Crystals of space group Pm: minimum direct gaps

The data cover 6 crystals of space group Pm. Their minimum direct gaps were computed in VASP 6.6.1 at the PBE+rVV10L level. Atomic positions and cells were relaxed beforehand with PBEsol. The mean atomic mass was taken from the formula, not from the calculations.

| crystal | mean atomic mass (u) | minimum direct gap (eV) |
|---|---|---|
| Cd4TeSe2S | 96 | 0.4 |
| Zn4TeSe2S | 72 | 0.9 |
| Hf3Ge3N8 | 62 | 1.7 |
| Ta3NbO10 | 57 | 2.7 |
| Mg4TeSe2S | 52 | 2.0 |
| Si3Ge3N8 | 30 | 3.3 |

A higher mean atomic mass tends to go with a smaller minimum direct gap. The rule does not hold for every pair. Against the trend, the minimum direct gap of Ta3NbO10 is larger than that of Mg4TeSe2S, at 2.7 eV against 2.0 eV. This holds although the mean atomic mass of Ta3NbO10 is higher, at 57 u against 52 u. The largest value of the minimum direct gap is 3.3 eV, for Si3Ge3N8. The smallest is 0.4 eV, for Cd4TeSe2S. Among the crystals, 3 contain sulfur. Their mean minimum direct gap is 1.1 eV, against 2.6 eV for the rest.